### Mean nearest-neighbour distance and density of states near the Fermi level of films that contain ruthenium, calculated values

I computed the mean nearest-neighbour distance and density of states near the Fermi level for 8 films that contain ruthenium with r2SCAN, using the unnamed plane-wave code, and collect the results in the following table.

| crystal | crystal structure | film | mean nearest-neighbour distance (Å) | DOS within 0.2 eV of the Fermi level (states/eV per atom) |
|---|---|---|---|---|
| CuRu4(10-10) | – | 12 Å, Cu at the surface | 2.614 | 1.0 |
| V2CoRuGe2(100) | Pmn2_1 | 5.7 Å | 2.354 | 0.9 |
| Zn3Ru(100) | I4/mmm | 5.6 Å | 2.574 | 0.8 |
| Al2CoRu(110) | Heusler | 6.2 Å | 2.493 | 0.7 |
| LuRu2Si2(100) | I4/mmm | 8.3 Å | 2.480 | 0.6 |
| CoRuMoB4(001) | – | 12 Å, Ru at the surface | 1.960 | 0.3 |
| RuOsB4(110) | Pmm2 | 12.2 Å | 1.910 | 0.3 |
| RuB2(100) | Pmmn | 14.2 Å | 1.905 | 0.2 |

Crystals with a higher density of states near the Fermi level mostly have a larger mean nearest-neighbour distance as well. Not every pair follows this. For V2CoRuGe2(100) the density of states near the Fermi level is 0.9 states/eV per atom and for Al2CoRu(110) it is 0.7 states/eV per atom, so V2CoRuGe2(100) has the higher density of states near the Fermi level, yet the mean nearest-neighbour distance of V2CoRuGe2(100), 2.354 Å, is smaller than that of Al2CoRu(110), 2.493 Å.